Calculated volume per atom, density and formation energy of crystals of space group R3m

Calculations with PBE in the unnamed plane-wave code were carried out for 6 crystals of space group R3m. The table gives the resulting volume per atom, density and formation energy. Unlike the other columns, the mean atomic mass is not obtained from the calculations but from the composition.

\begin{tabular}{lrrrr}
\hline
crystal & mean atomic mass (u) & volume per atom (Å³) & density (g/cm³) & formation energy (eV/atom) \\
\hline
CrCd2NiPt2 & 121 & 19.609 & 10.242 & 0.200 \\
Ga7Sb6P & 89 & 28.649 & 5.173 & -0.166 \\
HfTa2Nb2N5 & 80 & 10.980 & 12.042 & -1.051 \\
HfTi4Nb2N7 & 47 & 10.264 & 7.556 & -1.481 \\
Na2Li2AsBr & 36 & 26.180 & 2.269 & -0.813 \\
ZrTi4V2N7 & 34 & 9.684 & 5.911 & -1.467 \\
\hline
\end{tabular}

- Ga7Sb6P shows the largest volume per atom, 28.649 Å³, whereas ZrTi4V2N7 shows the smallest, 9.684 Å³.
- There is a general tendency for the volume per atom to be larger in crystals whose formation energy is higher.
- Comparing CrCd2NiPt2 with Ga7Sb6P gives a counterexample. The formation energy is higher for CrCd2NiPt2 (0.200 eV/atom against -0.166 eV/atom), while the volume per atom is smaller (19.609 Å³ against 28.649 Å³).
- Taking the 3 crystals that contain nitrogen as a group gives a mean volume per atom of 10.309 Å³, compared with 24.813 Å³ for the rest of the table.